Table: longitudinal speed of sound and Debye temperature for crystals of space group C2/m that contain nitrogen

This table holds the longitudinal speed of sound and Debye temperature for 12 crystals of space group C2/m that contain nitrogen. None of it is measured: the numbers were computed with PET-OMAD-S, using UPET. The mean atomic mass is not a calculated result. It follows directly from the formula.

| crystal | longitudinal speed of sound (km/s) | mean atomic mass (u) | elastic Debye temperature (K) |
|---|---|---|---|
| YSc2Al3N6 | 9.2 | 28.65 | 834 |
| Ti4V3N7 | 8.9 | 31.60 | 793 |
| YScAlN3 | 8.4 | 33.81 | 750 |
| Y2Sc2AlN5 | 8.2 | 36.47 | 705 |
| ScAlN2 | 8.9 | 24.99 | 702 |
| LaSc6AlN8 | 8.3 | 34.23 | 694 |
| Y2Sc2InN5 | 7.4 | 45.26 | 615 |
| Y2Sc2GaN5 | 7.4 | 40.75 | 611 |
| Sc3GaIn2N6 | 7.3 | 43.19 | 596 |
| ScInN2 | 7.1 | 46.95 | 593 |
| TaNb5C2N4 | 7.2 | 60.46 | 583 |
| Hf6CN5 | 5.9 | 96.08 | 504 |

Of all the entries, YSc2Al3N6 has the highest Debye temperature, at 834 K, and Hf6CN5 has the lowest, at 504 K. Crystals with a higher Debye temperature tend to have a higher longitudinal speed of sound as well, though this is a tendency and not a strict rule.

For YScAlN3 and ScAlN2 the rule breaks down. The Debye temperature is 750 K for YScAlN3 and 702 K for ScAlN2, while the longitudinal speed of sound is 8.4 km/s for YScAlN3 and 8.9 km/s for ScAlN2, so the longitudinal speed of sound of YScAlN3 is lower. Look at Y2Sc2AlN5 705 K, Y2Sc2GaN5 611 K, Y2Sc2InN5 615 K. One element moves down its group each time, yet the Debye temperature changes direction along the way. For the 5 entries that contain aluminium, the mean Debye temperature comes to 737 K. For all other entries it is 614 K.